# Crystals of space group Pmm2: formation energy, shear modulus and minimum direct gap

The table lists formation energy, shear modulus and minimum direct gap for 11 crystals of space group Pmm2, calculated with PBE in the unnamed code.

| crystal | formation energy (eV/atom) | shear modulus (GPa) | minimum direct gap (eV) |
|---|---|---|---|
| Hf3TiSe8 | -1.1522 | 8.5 | 0.55 |
| Hf3TiS8 | -1.4023 | 10.0 | 1.12 |
| SrHgPI | -0.7632 | 12.8 | 0.98 |
| Zn2Cd2TeSe3 | -0.5949 | 19.1 | 0.39 |
| MgZn2Se3 | -0.8805 | 22.3 | 1.51 |
| ScIn5N6 | -0.1542 | 49.3 | 0.23 |
| SrCaHf2O6 | -3.2581 | 56.4 | 4.05 |
| SrHf2PbO6 | -2.8995 | 60.0 | 3.37 |
| SrSn2PbO6 | -1.7458 | 70.6 | 1.75 |
| KLaSn2O6 | -2.0812 | 78.8 | 1.71 |
| Si3SnO8 | -2.2041 | 142.2 | 3.09 |

The formation energy ranges from -3.2581 eV/atom for SrCaHf2O6 to -0.1542 eV/atom for ScIn5N6. In most cases, the formation energy decreases as the minimum direct gap increases. SrHgPI departs from this. Its minimum direct gap is larger than that of Hf3TiSe8 (0.98 eV against 0.55 eV), yet its formation energy is higher (-0.7632 eV/atom against -1.1522 eV/atom). The mean formation energy is -2.4377 eV/atom for the 5 crystals that contain oxygen and -0.8246 eV/atom for the remainder.